## Volume per atom and density computed for crystals that contain sodium

Calculations with PET-MAD-S 1.6+D3(BJ) in UPET yielded the volume per atom and density of 14 crystals that contain sodium, which are listed below. The mean atomic mass listed in the table follows from the composition and requires no calculation.

| crystal | structure | mean atomic mass (u) | volume per atom (Å³) | density (g/cm³) |
|---|---|---|---|---|
| NaLiH2 | P4/mmm | 7.99 | 10.620 | 1.249 |
| NaCl | rock salt | 29.22 | 21.382 | 2.269 |
| CsNa2ScF6 | I4/m | 33.78 | 18.136 | 3.093 |
| NaBr | rock salt | 51.45 | 25.543 | 3.345 |
| Na2PdC2 | P-3m1 | 35.28 | 17.339 | 3.379 |
| NaV2HO6 | R3 | 22.19 | 10.520 | 3.502 |
| NaSbBr2Cl2 | Pm | 62.58 | 29.159 | 3.564 |
| NaScO2 | R-3m | 24.99 | 11.380 | 3.646 |
| NaCdF3 | cubic perovskite | 38.48 | 16.230 | 3.937 |
| NaSb | P2_1/c | 72.38 | 28.393 | 4.233 |
| NaCoO2 | R-3m | 28.48 | 9.156 | 5.165 |
| NaLiHfMoO6 | R3 | 40.04 | 11.390 | 5.837 |
| NaLiTaNbO6 | R3 | 39.98 | 11.184 | 5.936 |
| NaTaO3 | P4/mbm | 50.39 | 11.745 | 7.124 |

There is a tendency for the volume per atom to increase along with the mean atomic mass: crystals with a higher mean atomic mass mostly have a larger volume per atom. An exception is NaLiHfMoO6: its mean atomic mass (40.04 u) is higher than that of NaCl (29.22 u), yet its volume per atom (11.390 Å³) is smaller than that of NaCl (21.382 Å³). The 6 crystals that contain oxygen have a mean volume per atom of 10.896 Å³, compared with 20.850 Å³ for the remainder. The volume per atom is largest for NaSbBr2Cl2 (29.159 Å³) and smallest for NaCoO2 (9.156 Å³). It should be kept in mind that not all of these crystals are necessarily synthesisable. The calculations do not address this, and some of the structures are purely hypothetical.